Computed densities of states near the Fermi level of crystals of space group P-6m2

For 6 crystals of space group P-6m2, the densities of states near the Fermi level were obtained from LDA calculations carried out in SIESTA, and the results are compiled below. The crystal structures had been relaxed beforehand with r2SCAN+rVV10. The mean atomic mass column is determined by the formula of each crystal, not by the calculations.

| crystal | DOS within 0.2 eV of the Fermi level (states/eV per atom) | mean atomic mass (u) |
|---|---|---|
| PtMoTe4 | 0.5 | 133.57 |
| TiMoTe4 | 0.4 | 109.04 |
| ZrMoTe4 | 0.3 | 116.26 |
| CdPbSe2 | 0.3 | 119.39 |
| CdSnSe2 | 0.2 | 97.27 |
| Ga2IN | 0.2 | 70.09 |

The mean density of states near the Fermi level is 0.4 states/eV per atom for the 3 members that contain molybdenum and 0.2 states/eV per atom for the remainder of the set. Crystals with a higher density of states near the Fermi level tend to show a higher mean atomic mass as well. This tendency is not followed by TiMoTe4 and CdPbSe2. Although the density of states near the Fermi level of TiMoTe4 is higher (0.4 states/eV per atom against 0.3 states/eV per atom), its mean atomic mass of 109.04 u is lower than the 119.39 u of CdPbSe2.